### Computed bulk modulus, Debye temperature and Poisson's ratio for crystals of space group I-4

Here are 19 crystals of space group I-4, each with its bulk modulus, Debye temperature and Poisson's ratio as calculated using PBEsol in VASP 6.6.1.

| crystal | bulk modulus (GPa) | elastic Debye temperature (K) | Poisson's ratio |
|---|---|---|---|
| ScAsO4 | 10.2 | 215.25 | 0.20 |
| ScSbO4 | 8.2 | 166.59 | 0.23 |
| Be2SiSnSb4 | 56.5 | 287.54 | 0.25 |
| AlGa4As5 | 70.0 | 340.52 | 0.25 |
| Ga2CdTe4 | 30.6 | 182.73 | 0.26 |
| AlGa4N5 | 191.5 | 654.27 | 0.26 |
| ZnCdSi2As4 | 71.0 | 324.34 | 0.28 |
| GaInCdSiAs4 | 64.4 | 285.64 | 0.28 |
| AlInHgSe4 | 32.2 | 186.19 | 0.28 |
| LiSiBSe4 | 38.4 | 260.61 | 0.29 |
| LiGeBSe4 | 35.1 | 235.62 | 0.29 |
| Zn5Te4Se | 53.3 | 232.99 | 0.30 |
| MgCdGe2As4 | 59.0 | 267.81 | 0.30 |
| HfSnTe4 | 14.9 | 103.23 | 0.31 |
| BaSrW2O8 | 66.6 | 279.69 | 0.32 |
| SrCaW2O8 | 76.0 | 310.28 | 0.32 |
| CdCuAgSiS4 | 77.2 | 280.04 | 0.36 |
| Na2CuPS4 | 36.0 | 232.57 | 0.38 |
| CaMgGaAgSe4 | 48.3 | 161.28 | 0.41 |

No crystal in the table has a Debye temperature above that of AlGa4N5, which comes to 654.27 K, and none falls below that of HfSnTe4, at 103.23 K. The Debye temperature and the bulk modulus move together for most of these crystals, a higher Debye temperature generally coming with a higher bulk modulus. One pair that breaks the pattern is ScAsO4 and CaMgGaAgSe4. Although ScAsO4 has a higher Debye temperature (215.25 K, compared with 161.28 K for CaMgGaAgSe4), its bulk modulus is lower (10.2 GPa, compared with 48.3 GPa).